# Table: maximum atomic spin moment and formation energy for crystals that contain vanadium

The table lists 10 crystals that contain vanadium. For each, the maximum atomic spin moment and formation energy come from PBEsol calculations run in Quantum ESPRESSO.

| crystal | structure | max. spin moment of an atom (μB) | formation energy (eV/atom) |
|---|---|---|---|
| Nb3V2N5 | I4/mmm | 0.57 | −1.169 |
| Hf2TiVO8 | C222 | 0.76 | −3.135 |
| TiNbV2O8 | P2/m | 0.97 | −2.668 |
| HfVGe2 | P4/mmm | 0.60 | −0.191 |
| Ta3VC2 | P6_3/mmc | 0.98 | −0.389 |
| V2MnNiO7 | C2 | 3.61 | −1.924 |
| ScV3As5 | P-62m | 0.89 | 0.035 |
| Hf2VWO8 | C222 | 1.64 | −2.810 |
| V2FeRu | P4/mmm | 1.34 | −0.201 |
| HfTiNbVN4 | P2/m | 0.44 | −1.551 |

The maximum atomic spin moment ranges from 0.44 μB for HfTiNbVN4 to 3.61 μB for V2MnNiO7. In this table the maximum atomic spin moment and the formation energy show no clear relation. Split the table by whether the crystals contain oxygen: the 4 that do average 1.74 μB in maximum atomic spin moment, the others 0.80 μB.